Maximum atomic spin moments in a set of crystals that contain titanium

To get a feel for how such data can be read, we start from a table of 9 crystals that contain titanium. Their maximum atomic spin moments were calculated with PBE in Quantum ESPRESSO. For these calculations we started from crystal structures that had been relaxed with PBEsol. One column needs no calculation at all: the mean atomic mass comes straight from the formula of each crystal.

```
crystal,structure,max. spin moment of an atom (μB),mean atomic mass (u)
TiMnCo2O6,R3,2.4,32
CsTiICl2,P4/mmm,1.5,76
Ti2NbVO8,C222,1.2,31
TiNbCo2,P4/mmm,1.1,65
TiVO4,I4_1md,0.8,27
ScTiAl2O6,R3,0.7,24
Ti2Te2O,P-6m2,0.6,73
TiAlCoRh,Pmmm,0.6,59
TiWCN,P3m1,0.4,64
```

Reading down the column, we find that the maximum atomic spin moment is largest for TiMnCo2O6, at 2.4 μB, and smallest for TiWCN, at 0.4 μB. Sorting the table by mean atomic mass leaves the values of maximum atomic spin moment in no recognisable order, so the two appear unrelated in this set.